**Summary of mean nearest-neighbour distance and surface energy for films with (111) faces**

The table below lists the mean nearest-neighbour distance and surface energy of 17 films with (111) faces, calculated at the PET-OMat-S level with UPET.

```
crystal     crystal structure    film  mean nearest-neighbour distance (Å)  surface energy (J/m²)
Fe(111)                   bcc   4.0 Å                               2.3161                  2.742
NiCu2(111)           fluorite   6.3 Å                               2.3259                  0.977
NiSi2(111)           fluorite  12.6 Å                               2.3290                  1.112
FeCo3(111)         Cu3Au type   4.0 Å                               2.4228                  2.138
TiCo3(111)         Cu3Au type  10.2 Å                               2.4948                  2.243
CuRu3(111)         Cu3Au type   4.3 Å                               2.5287                  1.757
Fe3Pd(111)         Cu3Au type   8.6 Å                               2.5572                  1.853
CoPd3(111)         Cu3Au type   6.7 Å                               2.6655                  1.414
TiGa3(111)         Cu3Au type   9.1 Å                               2.7138                  0.558
Nb(111)                   bcc   6.6 Å                               2.7178                  2.303
Mg2Ge(111)       antifluorite  14.7 Å                               2.7514                  0.562
PdPt3(111)         Cu3Au type   9.1 Å                               2.7686                  1.456
Pd(111)                   fcc   9.0 Å                               2.7786                  1.268
Mg2Sn(111)       antifluorite  11.7 Å                               2.8942                  0.431
Sn(111)                   fcc  13.9 Å                               3.2946                  0.247
Ba2Si(111)       antifluorite   9.3 Å                               3.5029                  0.266
Ba(111)                   fcc  10.7 Å                               4.4577                  0.186
```

Ba(111) shows the largest mean nearest-neighbour distance in the table, at 4.4577 Å, whilst Fe(111) shows the smallest, at 2.3161 Å. A larger mean nearest-neighbour distance tends to go with a lower surface energy, although not in every case. Compare Nb(111) with NiCu2(111): mean nearest-neighbour distance 2.7178 Å against 2.3259 Å, surface energy 2.303 J/m² against 0.977 J/m². Here the larger mean nearest-neighbour distance comes with a higher surface energy, contrary to the tendency. Fe(111) and NiSi2(111) have nearly the same mean nearest-neighbour distance (2.3161 Å and 2.3290 Å) but clearly different surface energies (2.742 J/m² and 1.112 J/m²).